## Computed minimum optical phonon frequency and elastic constant C11 for a set of crystals that contain iron

The following table reports calculated minimum optical phonon frequency and elastic constant C11 for 6 crystals that contain iron. The calculations were made with MACE-MPA-0, and MACE was used throughout.

```
crystal              min. optical phonon at Γ (cm⁻¹)  C11 (GPa)
FeCo3Si4 (R3)                                    160      418.8
AlFeO3 (R32)                                     146      283.4
FeNiGe2O6 (R-3)                                  146      297.2
Fe2Co2NiPd (P4/mmm)                              107      185.4
La2Al8Fe (P4/mmm)                                 89      148.1
Li2FeIrO4 (R-3m)                                 -34      143.5
```

At the upper end of the range in minimum optical phonon frequency stands FeCo3Si4, with 160 cm⁻¹. At the lower end stands Li2FeIrO4, with -34 cm⁻¹. Taken as a whole, the table shows a higher elastic constant C11 for crystals whose minimum optical phonon frequency is higher. The table lists phonon frequencies, with imaginary frequencies entered as negative numbers. Any such entry signifies that the structure is not stable as it stands.